# Effective electron mass, band gap and volume per atom across crystals of space group C2/m that contain oxygen

The table below lists the calculated effective electron mass, band gap and volume per atom of 12 crystals of space group C2/m that contain oxygen. All values were obtained with r2SCAN in the unnamed plane-wave code.

```
crystal       electron mass (mₑ)  band gap (eV)  volume per atom (Å³)
Mg3Zn2O5                    0.31          3.544                   9.5
Li2GaInO4                   0.38          3.577                   9.9
ScZn2Al2InO8                0.33          3.384                  10.8
ScGa2Cu3O6                  0.59          1.767                  11.5
YScSi2O7                    2.04          5.179                  12.2
Sc2InCu3O6                  0.75          2.103                  13.1
LuYO3                       0.82          4.730                  13.1
YNbO4                       1.25          3.837                  15.3
Ba2LaSbO6                   0.62          4.793                  16.2
Ba3MoO6                     0.88          2.355                  16.9
NaAu7O4                     1.43          0.916                  17.9
Ba2Cu2O3                    0.93          2.169                  21.1
```

The largest volume per atom in the table belongs to Ba2Cu2O3 (21.1 Å³), the smallest to Mg3Zn2O5 (9.5 Å³). A larger effective electron mass usually goes along with a larger volume per atom, although the pattern is not strict.

The trend fails for YScSi2O7 against Ba2LaSbO6: YScSi2O7 leads in effective electron mass (2.04 mₑ against 0.62 mₑ), but its volume per atom is smaller (12.2 Å³ against 16.2 Å³). For the 3 members of the table that contain barium, the mean volume per atom comes to 18.1 Å³. The other crystals reach a mean of 12.6 Å³.